On the electron affinity, mean nearest-neighbour distance and ionisation energy of films with (110) faces

What follows is a table of 11 films with (110) faces together with their electron affinity, mean nearest-neighbour distance and ionisation energy. The values are not measured but calculated, using r2SCAN as implemented in the unnamed plane-wave code.

```
crystal	crystal structure	film	electron affinity (eV)	mean nearest-neighbour distance (Å)	ionisation energy (eV)
MgSiO3(110)	Cmcm	5.2 Å	2.7	1.752	7.052
ZnO(110)	P4_2/mnm	13.7 Å	4.6	1.910	6.055
GeSn4Te5(110)	I4	13.9 Å	3.6	2.917	4.564
ScAlN2(110)	P4/mmm	17.2 Å	2.3	2.102	3.746
AlN(110)	zinc blende	6.2 Å	2.9	1.817	5.894
TiO2(110)	Pbcn	3.5 Å	4.4	1.787	7.979
PaYO4(110)	I4_1/amd	3.8 Å	2.2	2.148	5.585
TaCrO4(110)	I4_1md	9.3 Å	5.0	1.901	6.779
GaP(110)	zinc blende	9.7 Å	4.3	2.337	5.562
InP(110)	zinc blende	10.4 Å	4.0	2.536	5.403
BN(110)	zinc blende	15.3 Å	3.8	1.536	6.907
```

A tendency can be seen between the two properties, in that a larger mean nearest-neighbour distance usually comes with a lower ionisation energy. The tendency does not hold everywhere. Compared with BN(110), TiO2(110) has the larger mean nearest-neighbour distance (1.787 Å against 1.536 Å) but an ionisation energy that is higher, 7.979 eV against 6.907 eV.

The tendency is broken as well by GaP(110) and ScAlN2(110). Of the two, GaP(110) has the larger mean nearest-neighbour distance (2.337 Å against 2.102 Å), whereas its ionisation energy is higher: 5.562 eV for GaP(110) and 3.746 eV for ScAlN2(110). AlN(110) and TiO2(110) have nearly the same mean nearest-neighbour distance, 1.817 Å and 1.787 Å, but their ionisation energies differ clearly, at 5.894 eV and 7.979 eV.